In the table, 8 crystals of three elements are listed together with their volume per atom, Debye temperature and bulk modulus, obtained from MACE-MPA-0 calculations performed in MACE.

```
crystal      structure  volume per atom (Å³)  elastic Debye temperature (K)  bulk modulus (GPa)
VMoP2             Imm2                 13.55                          636.0                 197
ZrVAl6          P4/mmm                 15.87                          500.4                 109
GdAlO3            C2/m                 13.27                          457.8                 140
TiFeCo2        Heusler                 12.28                          379.5                 178
KSbO2             R-3m                 17.32                          340.1                  71
ZnAlCo    half-Heusler                 15.03                          282.4                 109
Sr4Sb2O         I4/mmm                 30.96                          250.7                  41
BeHg2Te3          P3m1                 32.01                          156.5                  40
```

In general, the volume per atom is smaller where the bulk modulus is higher. This does not hold for VMoP2 compared with GdAlO3. With a higher bulk modulus, 197 GPa versus 140 GPa, VMoP2 nonetheless has a larger volume per atom, 13.55 Å³ versus 13.27 Å³. Of the crystals listed, BeHg2Te3 has the largest volume per atom, 32.01 Å³, and TiFeCo2 has the smallest volume per atom, 12.28 Å³.